### Table of volume per atom, shear modulus and elastic constant C12 for crystals of three elements

Calculated values, SevenNet-0 in SevenNet 0.13.0: volume per atom, shear modulus and elastic constant C12 for 11 crystals of three elements, one row per crystal.

| crystal | structure | volume per atom (Å³) | shear modulus (GPa) | C12 (GPa) |
|---|---|---|---|---|
| TaNbN2 | P-6m2 | 11.02 | 152 | 211 |
| Mn2FeNi9 | P4/mmm | 11.20 | 60 | 146 |
| MnFe2Pt | P3m1 | 12.85 | 51 | 135 |
| ScIrSi3 | I4mm | 16.14 | 22 | 105 |
| ScNiSb | half-Heusler | 19.15 | 31 | 74 |
| Al5As3P2 | R3m | 22.38 | 36 | 54 |
| BaCuF3 | cubic perovskite | 15.44 | 14 | 54 |
| LaFeGe | P-62m | 20.73 | 16 | 45 |
| Ga2InP3 | I-4m2 | 22.51 | 29 | 42 |
| ZnCd3Se4 | P-43m | 28.29 | 13 | 41 |
| CsCdBr3 | cubic perovskite | 35.44 | 10 | 17 |

The elastic constant C12 runs from 17 GPa for CsCdBr3 up to 211 GPa for TaNbN2. I see a tendency for the volume per atom to be smaller where the elastic constant C12 is higher. Compare ScNiSb and BaCuF3. The elastic constant C12 of ScNiSb is higher (74 GPa against 54 GPa), and still its volume per atom is larger (19.15 Å³ against 15.44 Å³).